Entries: 11 crystals that contain phosphorus. Columns: band gap and effective electron mass, as calculated with LDA in GPAW 26.7.0.

```json
[
  {"crystal": "SrLiP", "structure": "P-62m", "band gap (eV)": 1.150, "electron mass (mₑ)": 0.335},
  {"crystal": "Al2AsP", "structure": "R3m", "band gap (eV)": 1.238, "electron mass (mₑ)": 0.310},
  {"crystal": "NaAg2PS4", "structure": "P-42_1m", "band gap (eV)": 1.257, "electron mass (mₑ)": 0.245},
  {"crystal": "GaBAsP", "structure": "R3m", "band gap (eV)": 0.495, "electron mass (mₑ)": 0.302},
  {"crystal": "TiCoP", "structure": "half-Heusler", "band gap (eV)": 1.393, "electron mass (mₑ)": 0.560},
  {"crystal": "BP", "structure": "wurtzite", "band gap (eV)": 0.790, "electron mass (mₑ)": 0.339},
  {"crystal": "NaCaP", "structure": "P-62m", "band gap (eV)": 1.258, "electron mass (mₑ)": 0.290},
  {"crystal": "In4AsP3", "structure": "I-42m", "band gap (eV)": 0.350, "electron mass (mₑ)": 0.028},
  {"crystal": "Al3InP4", "structure": "P-43m", "band gap (eV)": 1.612, "electron mass (mₑ)": 0.465},
  {"crystal": "OsP2", "structure": "Pnnm", "band gap (eV)": 0.774, "electron mass (mₑ)": 0.746},
  {"crystal": "ScGaAsP", "structure": "R3m", "band gap (eV)": 0.659, "electron mass (mₑ)": 0.531}
]
```

Across these entries the band gap and the effective electron mass vary without a clear pattern between them. Of the entries, 4 contain arsenic. Their band gap averages 0.685 eV, that of the others 1.176 eV.